Computed transverse speed of sound and shear modulus for a set of crystals of three elements

Listed below are transverse speed of sound and shear modulus for 14 crystals of three elements. None of the values is measured, since all come from r2SCAN calculations in the unnamed code.

| crystal | structure | transverse speed of sound (km/s) | shear modulus (GPa) |
|---|---|---|---|
| InPS4 | I-4 | 2.1 | 13.2 |
| Hg6Se5S | R3 | 1.3 | 13.3 |
| Pd3PtSe8 | R-3 | 1.4 | 14.6 |
| SrWO4 | I4_1/amd | 2.1 | 23.2 |
| KMnF3 | cubic perovskite | 3.0 | 31.4 |
| Al3As2P | Imm2 | 3.8 | 47.1 |
| Al3AsP2 | Imm2 | 4.2 | 49.4 |
| TiSF2 | P4/mmm | 4.5 | 55.8 |
| Co2IrSn3 | Cmmm | 2.8 | 81.2 |
| Re2SiGe | P2_1 | 2.5 | 88.8 |
| BaNbO3 | cubic perovskite | 3.8 | 96.9 |
| Ru2SiGe | P2_1 | 3.3 | 100.6 |
| Hf2Nb2C3 | I4/mmm | 3.5 | 128.7 |
| TiNbN2 | P-6m2 | 5.2 | 181.9 |

TiNbN2 shows the highest transverse speed of sound in the table, with 5.2 km/s. Hg6Se5S lies at the other end, with 1.3 km/s. In most cases, a higher transverse speed of sound goes with a higher shear modulus. The trend does not hold for Al3As2P relative to Re2SiGe. The transverse speed of sound is higher for Al3As2P (3.8 km/s) than for Re2SiGe (2.5 km/s). The shear modulus of Al3As2P (47.1 GPa) is nonetheless lower than that of Re2SiGe (88.8 GPa). Averaged over the 3 crystals that contain niobium, the transverse speed of sound is 4.2 km/s. For the rest of the table the mean is 2.8 km/s.